**The maximum gap near the Fermi level, substitution energy and distance to the site's neighbours of molybdenum-doped crystals**

What follows is a table of 11 molybdenum-doped crystals, each given with its maximum gap near the Fermi level, substitution energy and distance to the site's neighbours. None of these figures was measured: they come from calculations with PBEsol, carried out in the unnamed code.

```
crystal   crystal structure                      defect  max. gap near the Fermi level (eV)  substitution energy (eV)  mean distance to neighbours (Å)
Na3VO4                I-42m  Mo-doped, cell of 32 atoms                               3.283                     2.927                           1.8197
Ca2Nb2O7              Fd-3m  Mo-doped, cell of 44 atoms                               1.109                     3.177                           1.9390
KNbO3                  Amm2  Mo-doped, cell of 30 atoms                               1.356                     2.670                           1.9440
ZnO                wurtzite  Mo-doped, cell of 36 atoms                               0.780                     3.039                           1.9631
MgTaNbO6            P-42_1m  Mo-doped, cell of 36 atoms                               1.871                     3.179                           1.9644
ScTaO4                 P2/c  Mo-doped, cell of 24 atoms                               2.613                     3.985                           1.9770
YTaO4                  P2/c  Mo-doped, cell of 24 atoms                               2.489                     3.767                           2.0039
Mg2TaN3                C2/m  Mo-doped, cell of 36 atoms                               0.831                     2.856                           2.0893
ZrO2                 P2_1/c  Mo-doped, cell of 24 atoms                               2.007                     5.721                           2.0985
ZnS                wurtzite  Mo-doped, cell of 36 atoms                               1.838                     3.747                           2.3227
SrTiO3               I4/mcm  Mo-doped, cell of 40 atoms                               1.649                     7.941                           2.6711
```

Broadly speaking, substitution energy and distance to the site's neighbours increase together in this table. The trend fails for Mo-doped Ca2Nb2O7 against Mo-doped Mg2TaN3: Mo-doped Ca2Nb2O7 leads in substitution energy (3.177 eV against 2.856 eV), but its distance to the site's neighbours is smaller (1.9390 Å against 2.0893 Å).

The defect energies apply to neutral defects, with atoms exchanged with the pure elements.